### A comparison of maximum atomic spin moment and gap between filled and empty levels in point defects in crystals that contain silicon

This section looks at 10 point defects in crystals that contain silicon. For each of them, the maximum atomic spin moment and gap between filled and empty levels were calculated with HSE06, using VASP. For the relaxation of the crystal structures, PBEsol was used, a different method from the one behind these values.

| crystal | crystal structure | defect | max. spin moment of an atom (μB) | gap between filled and empty levels (eV) |
|---|---|---|---|---|
| TiSiO4 | Cmmm | Si vacancy, cell of 23 atoms | 0.96 | 0.78 |
| LiInSi2O6 | C2/c | Ga-doped, cell of 40 atoms | 0.68 | 0.94 |
| Si2GeN4 | P2_1/m | N interstitial, cell of 29 atoms | 0.59 | 2.88 |
| LaLuSi2O7 | C2 | 25% Al | 0.54 | 0.41 |
| ZnSiN2 | R3m | Zn vacancy, cell of 27 atoms | 0.40 | 1.11 |
| Si3N4 | P6_3/m | C-doped, cell of 28 atoms | 0.39 | 1.92 |
| SiO2 | rutile | 12.5% F | 0.37 | 0.13 |
| SiGe3O8 | Immm | 11.1% B | 0.35 | 0.32 |
| ScNbSi2O8 | I-4m2 | Nb-on-Si antisite (site 2 of 2), cell of 36 atoms | 0.31 | 0.00 |
| ZrSiC2 | P3m1 | B-doped, cell of 48 atoms | 0.23 | 0.00 |

The 3 crystals that contain nitrogen have a mean gap between filled and empty levels of 1.97 eV, while the others have a mean gap between filled and empty levels of 0.37 eV. There is a general tendency for the maximum atomic spin moment and the gap between filled and empty levels to rise together, so a larger maximum atomic spin moment usually comes with a larger gap between filled and empty levels. The Si vacancy in TiSiO4 and C-doped Si3N4 go against this tendency. The Si vacancy in TiSiO4 has the larger maximum atomic spin moment of the two (0.96 μB against 0.39 μB), but its gap between filled and empty levels (0.78 eV) is smaller than that of C-doped Si3N4 (1.92 eV).